The elastic constant C11 and longitudinal speed of sound of 10 crystals that contain aluminium are collected here. Each value is the result of a calculation with PBEsol in VASP 6.6.1.

```
crystal      structure  C11 (GPa)  longitudinal speed of sound (km/s)
AlTlSe2         I4/mcm      50.40                                2.95
AlGaCdTe4          I-4      43.55                                3.13
Al2GaIn3Sb6      P-4m2      85.80                                3.93
Li2AlGaSe4         I-4      54.74                                4.00
AlCdPS             R3m     118.24                                5.51
AlGa5As2N4        P3m1     189.45                                5.85
Al8Pt3Ru5        Pm-3m     376.56                                6.15
Al3Pd2           P-3m1     230.10                                6.19
Ba2NbAlO6        Fm-3m     275.60                                6.92
Al2CS            I-42d     174.53                                8.77
```

The longitudinal speed of sound is highest for Al2CS, at 8.77 km/s, and lowest for AlTlSe2, at 2.95 km/s. Where the longitudinal speed of sound is higher, the elastic constant C11 is mostly higher too.

Not every crystal fits. Al2CS has the higher longitudinal speed of sound (8.77 km/s, against 6.15 km/s for Al8Pt3Ru5) but the lower elastic constant C11 (174.53 GPa, against 376.56 GPa). Compare Al8Pt3Ru5 and Al3Pd2. Their longitudinal speeds of sound nearly match at 6.15 km/s and 6.19 km/s, while their elastic constants C11 are 376.56 GPa and 230.10 GPa. Of the crystals listed, 4 contain gallium. Their mean longitudinal speed of sound is 4.23 km/s, while the remaining crystals average 6.08 km/s.

Such calculations leave open whether every one of these crystals can be made. Some of them exist only on paper.